### Calculated change in volume per atom and gap between filled and empty levels of sulfur-doped crystals

Calculations with PBEsol in the unnamed code gave the change in volume per atom and gap between filled and empty levels shown here. The set covers 16 sulfur-doped crystals.

```
crystal   crystal structure                                                              defect  change in volume (%)  gap between filled and empty levels (eV)
GaSb            zinc blende                                           S-doped, cell of 32 atoms                −0.901                                       0.0
GaAgO2               Pna2_1                                           S-doped, cell of 32 atoms                 2.864                                       0.0
InN               rock salt                                           S-doped, cell of 32 atoms                 4.408                                       0.0
LiCl                   Immm  S-doped, +1.5% biaxial strain in the (110) plane, cell of 54 atoms                −0.448                                       0.2
Cs5RbCl6              P-3m1                                           S-doped, cell of 36 atoms                 0.272                                       0.0
SrCuSeF              P4/nmm                                           S-doped, cell of 32 atoms                −0.872                                       1.3
GaCdSbSe                R3m                                           S-doped, cell of 52 atoms                −0.560                                       0.0
InSb               wurtzite                                           S-doped, cell of 36 atoms                −0.995                                       0.0
SiGe                   R-3m                                           S-doped, cell of 28 atoms                −0.068                                       0.2
Ga2AsN                 P3m1                                           S-doped, cell of 32 atoms                 4.987                                       0.0
CaF2               fluorite                                           S-doped, cell of 48 atoms                 3.336                                       0.0
Ca2AsH               P4/mmm                                           S-doped, cell of 32 atoms                −1.540                                       0.0
KCdSb                P4/nmm                                           S-doped, cell of 24 atoms                −0.559                                       0.0
BiVO4              I4_1/amd                                           S-doped, cell of 36 atoms                 3.228                                       2.3
Sr2Hf3O8               C2/m                                           S-doped, cell of 26 atoms                 2.702                                       3.7
Ge3As4                 P31c                                           S-doped, cell of 28 atoms                −0.791                                       0.0
```

Top of the range in change in volume per atom: S-doped Ga2AsN, 4.987 %. Bottom: S-doped Ca2AsH, −1.540 %. The gap between filled and empty levels gives no useful guide to the change in volume per atom for these crystals. Among the 3 crystals that contain oxygen, the mean change in volume per atom is 2.931 %. Among the others it is 0.482 %.